# Films that contain antimony: ionisation energy, band gap and electron affinity

The table below lists the ionisation energy, band gap and electron affinity of 10 films that contain antimony, all of which I calculated with LDA in GPAW 26.7.0. The structures used here had been relaxed beforehand with r2SCAN, not with the method of the calculations themselves.

| crystal | crystal structure | film | ionisation energy (eV) | band gap (eV) | electron affinity (eV) |
|---|---|---|---|---|---|
| SbAs(11-20) | R3m | 6.1 Å | 5.0 | 0.5 | 4.503 |
| GaSb(110) | zinc blende | 13.0 Å | 4.7 | 0.4 | 4.343 |
| Al2GaSb3(11-20) | P3m1 | 8.7 Å | 5.0 | 0.7 | 4.252 |
| InSb(110) | zinc blende | 13.9 Å | 4.6 | 0.4 | 4.150 |
| InAlSb2(11-20) | P3m1 | 8.9 Å | 5.1 | 1.0 | 4.115 |
| AlSb(11-20) | wurtzite | 13.0 Å | 5.1 | 1.0 | 4.081 |
| Al3BiSbAs(11-20) | P3m1 | 8.6 Å | 4.8 | 0.8 | 4.058 |
| AlGa2Sb2As(11-20) | P3m1 | 4.2 Å | 5.3 | 1.3 | 3.981 |
| AlIn2Sb3(11-20) | P3m1 | 9.1 Å | 4.8 | 0.9 | 3.906 |
| AlGaSbAs(11-20) | R3m | 4.2 Å | 5.3 | 1.5 | 3.732 |

- I see a general tendency for the ionisation energy to be higher in crystals whose band gap is larger.
- Compare Al3BiSbAs(11-20) and SbAs(11-20). Although the band gap of Al3BiSbAs(11-20) (0.8 eV) is larger than that of SbAs(11-20) (0.5 eV), the ionisation energy of Al3BiSbAs(11-20) (4.8 eV) is lower than that of SbAs(11-20) (5.0 eV).
- Likewise, AlIn2Sb3(11-20) runs against the tendency when set beside Al2GaSb3(11-20): its band gap is larger (0.9 eV against 0.7 eV), while its ionisation energy is lower (4.8 eV against 5.0 eV).
- The 7 crystals that contain aluminium have a mean band gap of 1.0 eV. The others average 0.4 eV.